**Crystals that contain indium: Debye temperatures**

The table below gives the Debye temperatures of 21 crystals that contain indium, calculated with MACE-MPA-0 in MACE. The mean atomic mass requires no calculation, being determined by the formula.

| crystal | structure | elastic Debye temperature (K) | mean atomic mass (u) |
|---|---|---|---|
| Y2GaInN4 | P2/m | 409.1 | 52.3 |
| Y2Sc2AlInP6 | P2/m | 358.8 | 49.6 |
| In2CN | R-3m | 346.7 | 63.9 |
| Mg4InSb | R-3m | 229.1 | 55.6 |
| InTlP2 | R3m | 210.5 | 95.3 |
| Ga4InP5 | I-4 | 370.5 | 54.9 |
| V2InN | P6_3/mmc | 373.0 | 57.7 |
| InBPN | Pmc2_1 | 315.7 | 42.7 |
| YAl6InO12 | P1 | 608.6 | 27.9 |
| ScInN2 | P-4m2 | 386.1 | 46.9 |
| Al3Ga2InP6 | Pm | 419.3 | 43.4 |
| ScInSi2O7 | C2/m | 581.1 | 29.8 |
| InCuSn2 | P-6m2 | 150.0 | 103.9 |
| Cs4VInP4 | I222 | 135.1 | 82.1 |
| ZnAlInO4 | Imma | 535.3 | 38.7 |
| LuIn3 | Cu3Au type | 206.3 | 129.9 |
| YScInN3 | Pm | 556.0 | 48.5 |
| In2CuAg | Pmm2 | 124.2 | 100.3 |
| Li2InNi | F-43m | 311.7 | 46.8 |
| Y3InO6 | R3 | 441.6 | 47.8 |
| ScGa2InO6 | P-3m1 | 534.0 | 39.5 |

The Debye temperatures and mean atomic masses broadly run in opposite directions: crystals with a higher Debye temperature mostly show a lower mean atomic mass. One departure from the tendency involves Y2GaInN4 and InBPN. Although Y2GaInN4 has the higher Debye temperature of the two, at 409.1 K against 315.7 K, its mean atomic mass of 52.3 u is higher than the 42.7 u of InBPN. Averaged over the 5 crystals that contain oxygen, the Debye temperature is 540.1 K. For the others the mean is 306.4 K. Of the crystals listed, YAl6InO12 has the highest Debye temperature (608.6 K) and In2CuAg the lowest Debye temperature (124.2 K).